The data set covers 8 crystals that contain gallium. Their mean nearest-neighbour distance, formation energy and density are computed values, from PET-OMat-S calculations run in UPET 0.3.1. Mean atomic masses are included for reference and are derived from the formulae, not from the calculations.

```
crystal	mean atomic mass (u)	mean nearest-neighbour distance (Å)	formation energy (eV/atom)	density (g/cm³)
AlGaBP3 (P3m1)	33	2.1771	-0.25	3.13
Al2GaP3 (P-3m1)	36	2.5399	-0.23	3.61
AlGa5P6 (P31m)	47	2.3818	-0.45	3.72
Al2GaN3 (I-4m2)	28	1.9155	-1.13	4.17
GaAlSb2 (P3m1)	85	2.6922	-0.14	4.68
GaBSb2 (P3m1)	81	2.4093	0.30	5.64
GaAlSb2 (C222)	85	2.8779	0.05	5.88
Ga3Pd5 (Pbam)	93	2.5732	-0.62	10.22
```

The largest mean nearest-neighbour distance in the table belongs to GaAlSb2 (C222) (2.8779 Å), and the smallest to Al2GaN3 (1.9155 Å). On the whole, mean nearest-neighbour distance and mean atomic mass rise together: where the mean nearest-neighbour distance is larger, the mean atomic mass tends to be higher as well. One counter-example is GaAlSb2 (C222), whose mean nearest-neighbour distance of 2.8779 Å is larger than the 2.5732 Å of Ga3Pd5. Even so, its mean atomic mass is lower, at 85 u compared with 93 u.